In this exercise we look at 9 crystals of two elements. For each one, the Drude plasma energy and product of resistivity and mean free path were calculated with PW91, using FLEUR. The structures used here were relaxed beforehand with PBEsol.

```
crystal,Drude plasma energy (eV),resistivity × mean free path (×10⁻¹⁶ Ω m²)
TaV (CsCl type),8.396,3.760
IrRu (P4/mmm),10.055,3.904
NiRu (P4/mmm),7.556,4.364
NbMo (CsCl type),8.574,6.133
AlNi (CsCl type),7.285,7.176
AlCu (P4/mmm),8.107,8.081
RuSi (CsCl type),5.741,17.115
TiOs (CsCl type),4.693,17.887
AlIr (CsCl type),4.420,22.869
```

Now compare product of resistivity and mean free path with Drude plasma energy. On the whole, the crystals with a larger product of resistivity and mean free path are the ones whose Drude plasma energy is lower. Compare IrRu and TaV. IrRu has the larger product of resistivity and mean free path, 3.904 ×10⁻¹⁶ Ω m² against 3.760 ×10⁻¹⁶ Ω m². But its Drude plasma energy, 10.055 eV, is higher than the 8.396 eV of TaV. The product of resistivity and mean free path ranges from 3.760 ×10⁻¹⁶ Ω m² for TaV up to 22.869 ×10⁻¹⁶ Ω m² for AlIr.